Calculated minimum direct gap and ionisation energy for films that contain phosphorus

I ran LDA calculations in GPAW 26.7.0 for 8 films that contain phosphorus, and the table gives their minimum direct gap and ionisation energy. For the structures, I used the result of a relaxation with PBEsol done before these runs.

```
crystal           crystal structure    film  minimum direct gap (eV)  ionisation energy (eV)
In3SbP2(100)                  I-4m2   8.6 Å                      0.6                     4.9
Al2SbP(11-20)                   R3m  10.3 Å                      0.8                     5.2
Ga3SbAsP(11-20)                P3m1   6.1 Å                      0.3                     5.2
CdGeP2(11-20)                   R3m   8.0 Å                      0.6                     5.2
Ga2AsP(11-20)                   R3m   3.9 Å                      1.8                     5.6
AlInP2(11-20)                   R3m   8.0 Å                      1.7                     5.6
Al2InAsP2(11-20)               P3m1   4.0 Å                      2.1                     5.8
AlGa2P3(100)                   Imm2   3.9 Å                      2.0                     5.9
```

The highest ionisation energy in the table belongs to AlGa2P3(100) (5.9 eV), the lowest to In3SbP2(100) (4.9 eV). Crystals with a larger minimum direct gap mostly have a higher ionisation energy as well. In3SbP2(100) does not follow this: its minimum direct gap is larger than that of Ga3SbAsP(11-20) (0.6 eV against 0.3 eV), yet its ionisation energy is lower (4.9 eV against 5.2 eV). I split the table into the 3 crystals that contain antimony and the others. The mean ionisation energy is 5.1 eV in the first group and 5.6 eV in the second.